## Table of density and mean nearest-neighbour distance for crystals of space group I4/mmm

The table lists density and mean nearest-neighbour distance for 10 crystals of space group I4/mmm, calculated with PBEsol in GPAW 26.7.0. The mean atomic mass is not a calculated result. It follows from the chemical formula.

| crystal | mean atomic mass (u) | density (g/cm³) | mean nearest-neighbour distance (Å) |
|---|---|---|---|
| Nb3Au2 | 134.53 | 12.92 | 2.8234 |
| Fe | 55.84 | 8.97 | 2.4066 |
| LiAg3 | 82.64 | 8.57 | 2.8212 |
| Sn | 118.71 | 7.55 | 3.2506 |
| Al2NiRu | 53.43 | 7.08 | 2.5207 |
| BaO2 | 56.44 | 5.75 | 1.8690 |
| BaSe2 | 98.42 | 5.09 | 2.7134 |
| TaBe12 | 22.24 | 4.28 | 2.1628 |
| BaS2 | 67.15 | 4.03 | 2.4780 |
| Ca4Sb2O | 59.98 | 4.00 | 2.6584 |

Where the mean nearest-neighbour distance is larger, the mean atomic mass is mostly higher as well. An exception is Al2NiRu: its mean nearest-neighbour distance is larger than that of BaO2 (2.5207 Å against 1.8690 Å), but its mean atomic mass is lower (53.43 u against 56.44 u). Along the series BaO2 1.8690 Å, BaS2 2.4780 Å, BaSe2 2.7134 Å, the mean nearest-neighbour distance increases at each step down the group.